Band gap, electron affinity and ionisation energy, films that contain sulfur

Listed here are 10 films that contain sulfur and their band gap, electron affinity and ionisation energy, each value calculated by SIESTA with AM05. Relaxation of the structures was done earlier, with PBEsol.

```
crystal            crystal structure                   film  band gap (eV)  electron affinity (eV)  ionisation energy (eV)
HfSnS4(010)                       Pc                 18.9 Å           0.48                    5.38                   5.857
Sn2SeS(110)                        –  8 Å, S at the surface           0.72                    3.70                   4.420
CdSiCS(11-20)                   P3m1                 10.0 Å           0.81                    3.73                   4.545
ZrS2(001)                     P2_1/c                 12.4 Å           0.96                    4.20                   5.166
GaInS3(010)                       Cc                  6.7 Å           1.69                    4.51                   6.199
GaCuTeS(11-20)                   R3m                  4.0 Å           1.81                    3.43                   5.243
ZnHgS2(11-20)                   P3m1                  3.9 Å           2.67                    3.42                   6.093
MgZn2S3(100)                   I-4m2                  5.8 Å           2.67                    3.25                   5.921
Zn2CdSeS2(100)                  Imm2                  3.9 Å           2.75                    3.09                   5.841
Zn5Te2Se2S(11-20)                R3m                  4.1 Å           3.06                    2.50                   5.555
```

On the whole, band gap runs against electron affinity: the larger the electron affinity, the smaller the band gap, with exceptions. One exception: the electron affinity of GaInS3(010) is larger than that of Sn2SeS(110), 4.51 eV against 3.70 eV, yet its band gap, 1.69 eV, is larger than 0.72 eV.

The 4 crystals that contain zinc have a mean band gap of 2.79 eV, the rest 1.08 eV. Band gap is largest for Zn5Te2Se2S(11-20) (3.06 eV) and smallest for HfSnS4(010) (0.48 eV).